The table below lists the maximum gap near the Fermi level and maximum atomic spin moment of 7 point defects in crystals that contain tantalum. All values were calculated with HSE06 in the unnamed code. The structures used here come from an earlier relaxation with PBE.

```
crystal    crystal structure                                               defect  max. gap near the Fermi level (eV)  max. spin moment of an atom (μB)
TaAlN2O                   Cc  N vacancy (next to 1 Al and 2 Ta), cell of 39 atoms                               1.746                             0.092
Ba2TaAlO6             P4/mmm                         Ta vacancy, cell of 39 atoms                               3.377                             0.607
K2TaNbO6              P4/mmm                          K vacancy, cell of 39 atoms                               3.125                             0.060
Li2TaNbO6                 R3                           Hg-doped, cell of 40 atoms                               3.820                             0.120
ScTaO4                  C2/c                         Sc vacancy, cell of 23 atoms                               2.991                             0.625
Na2TaNbO6                 R3           Na vacancy (site 2 of 2), cell of 39 atoms                               3.696                             0.069
LaYTa2O8                  C2                           Zr-doped, cell of 48 atoms                               4.542                             0.410
```

The largest maximum gap near the Fermi level in the table belongs to Zr-doped LaYTa2O8 (4.542 eV), and the smallest belongs to the N vacancy in TaAlN2O (1.746 eV). The maximum gap near the Fermi level does not follow the maximum atomic spin moment in any clear way across this set.